This table covers 14 films with (11-20) faces. Their minimum direct gap, ionisation energy and surface energy were calculated with r2SCAN using the unnamed code.

```json
[
  {"crystal": "K4ZnP2(11-20)", "crystal structure": "R-3m", "film": "8.4 Å", "minimum direct gap (eV)": 0.618, "ionisation energy (eV)": 2.8, "surface energy (J/m²)": 0.361},
  {"crystal": "GaIn2P3(11-20)", "crystal structure": "P3m1", "film": "6.1 Å", "minimum direct gap (eV)": 1.095, "ionisation energy (eV)": 5.5, "surface energy (J/m²)": 0.770},
  {"crystal": "Mg3ZnO4(11-20)", "crystal structure": "R-3m", "film": "4.5 Å", "minimum direct gap (eV)": 1.172, "ionisation energy (eV)": 4.4, "surface energy (J/m²)": 2.389},
  {"crystal": "Al2CS(11-20)", "crystal structure": "R3m", "film": "13.8 Å", "minimum direct gap (eV)": 1.189, "ionisation energy (eV)": 4.8, "surface energy (J/m²)": 1.277},
  {"crystal": "Ga2SbAs(11-20)", "crystal structure": "P3m1", "film": "6.3 Å", "minimum direct gap (eV)": 1.191, "ionisation energy (eV)": 5.2, "surface energy (J/m²)": 0.526},
  {"crystal": "SrCaCu2P2(11-20)", "crystal structure": "P-3m1", "film": "4.0 Å", "minimum direct gap (eV)": 1.221, "ionisation energy (eV)": 3.5, "surface energy (J/m²)": 1.048},
  {"crystal": "HgZnTe2(11-20)", "crystal structure": "R3m", "film": "6.7 Å", "minimum direct gap (eV)": 1.391, "ionisation energy (eV)": 5.3, "surface energy (J/m²)": 0.220},
  {"crystal": "In3AsP2(11-20)", "crystal structure": "P3m1", "film": "8.5 Å", "minimum direct gap (eV)": 1.457, "ionisation energy (eV)": 5.3, "surface energy (J/m²)": 0.646},
  {"crystal": "GaHgSbTe(11-20)", "crystal structure": "R3m", "film": "4.4 Å", "minimum direct gap (eV)": 1.740, "ionisation energy (eV)": 5.3, "surface energy (J/m²)": 0.246},
  {"crystal": "In2PN(11-20)", "crystal structure": "P3m1", "film": "3.9 Å", "minimum direct gap (eV)": 1.978, "ionisation energy (eV)": 5.5, "surface energy (J/m²)": 0.474},
  {"crystal": "KYS2(11-20)", "crystal structure": "R-3m", "film": "6.1 Å", "minimum direct gap (eV)": 2.173, "ionisation energy (eV)": 4.5, "surface energy (J/m²)": 0.853},
  {"crystal": "GaInP2(11-20)", "crystal structure": "P3m1", "film": "4.0 Å", "minimum direct gap (eV)": 2.262, "ionisation energy (eV)": 5.9, "surface energy (J/m²)": 0.555},
  {"crystal": "MgGaInO4(11-20)", "crystal structure": "R3m", "film": "6.7 Å", "minimum direct gap (eV)": 2.373, "ionisation energy (eV)": 6.3, "surface energy (J/m²)": 1.325},
  {"crystal": "ZnSiO3(11-20)", "crystal structure": "R-3", "film": "9.5 Å", "minimum direct gap (eV)": 3.593, "ionisation energy (eV)": 7.4, "surface energy (J/m²)": 1.345}
]
```

ZnSiO3(11-20) shows the largest minimum direct gap in the table (3.593 eV), while K4ZnP2(11-20) shows the smallest (0.618 eV). In most cases, a crystal whose ionisation energy is higher also has a larger minimum direct gap.

Compared with KYS2(11-20), GaIn2P3(11-20) has a higher ionisation energy, 5.5 eV against 4.5 eV. Even so, its minimum direct gap of 1.095 eV is smaller than that of KYS2(11-20), 2.173 eV. A mean minimum direct gap of 2.379 eV holds for the 3 crystals that contain oxygen. For the remaining crystals it is 1.483 eV.